We report the maximum shift of a host atom, defect formation energy and outward shift of the neighbours of 8 point defects in crystals that contain silicon. All values were computed with SevenNet-l3i5 in SevenNet.

| crystal | crystal structure | defect | max. shift of a host atom (Å) | defect formation energy (eV) | mean outward shift of neighbours (Å) |
|---|---|---|---|---|---|
| ZrSiC2 | R3m | Zr-on-Si antisite, cell of 28 atoms | 0.27 | -1.13 | 0.24 |
| SiGe | P-3m1 | Ge-on-Si antisite (next to 4 Si), −1.2% biaxial strain in the (0001) plane, cell of 32 atoms | 0.05 | -0.14 | 0.04 |
| Si5Ge3C2 | C2 | Si vacancy (site 2 of 3), cell of 29 atoms | 0.30 | 0.99 | -0.23 |
| Si3Ge | P3m1 | Si vacancy (site 4 of 9), cell of 47 atoms | 2.09 | 1.70 | -0.58 |
| LaRu2Si2 | I4/mmm | Ru vacancy, cell of 24 atoms | 0.05 | 1.76 | -0.03 |
| Ni5Pt2IrSi8 | Pm | Pt vacancy (next to 1 Ir, 2 Ni, 1 Pt and 6 Si), cell of 31 atoms | 0.17 | 1.89 | -0.08 |
| Sc4Ir7Si6 | Im-3m | Ir vacancy (6-fold site), cell of 33 atoms | 0.07 | 2.64 | 0.07 |
| Si3GeO8 | P2/m | Ge vacancy, cell of 47 atoms | 0.12 | 10.26 | 0.07 |

No systematic dependence of the defect formation energy on the maximum shift of a host atom appears in these data. All defects are neutral, and their energies are given for exchange of atoms with the pure elements.